Table of band gaps for crystals of space group Immm

Below are 10 crystals of space group Immm with their band gaps. The values come from TPSS calculations in VASP 6.6.1. All structures were first relaxed using PBE. The mean atomic mass is not a calculated result. It follows from the formula.

| crystal | mean atomic mass (u) | band gap (eV) |
|---|---|---|
| Hf2GeO6 | 58.40 | 0.868 |
| Na2PtO2 | 54.61 | 1.571 |
| AlIn5As6 | 87.55 | 0.000 |
| Zr3HfO8 | 48.35 | 3.740 |
| Na2NiO2 | 27.33 | 0.775 |
| HfTi3O8 | 37.51 | 2.043 |
| AlIn5P6 | 65.58 | 0.000 |
| Sc2InN3 | 41.13 | 1.182 |
| Na2CrO2 | 25.99 | 0.000 |
| Ti2CrN3 | 31.63 | 0.000 |

For the 3 crystals that contain hafnium, the mean band gap is 2.217 eV. The remaining crystals give 0.504 eV. No clear link between the mean atomic mass and the band gap can be seen here.